# Band gaps across crystals that contain silicon

This brief covers 8 crystals that contain silicon. The band gaps in the table come from my LDA calculations in PySCF. I used structures that had already been relaxed with PBE+D3(BJ). The column for mean atomic mass is derived from each formula, not computed.

```
crystal       structure  band gap (eV)  mean atomic mass (u)
SiS2             P2_1/c           2.70                    31
SiS2              I-42d           2.68                    31
SiGeN2             P3m1           1.42                    32
SiPbN2             P3m1           0.67                    66
ZnSiN2            P-6m2           0.00                    30
SiS2           P6_3/mmc           0.00                    31
SiS2               Pa-3           0.00                    31
SiGe2SnSe4S4         Pm           0.00                    61
```

In this table, the band gap and the mean atomic mass show no clear relation.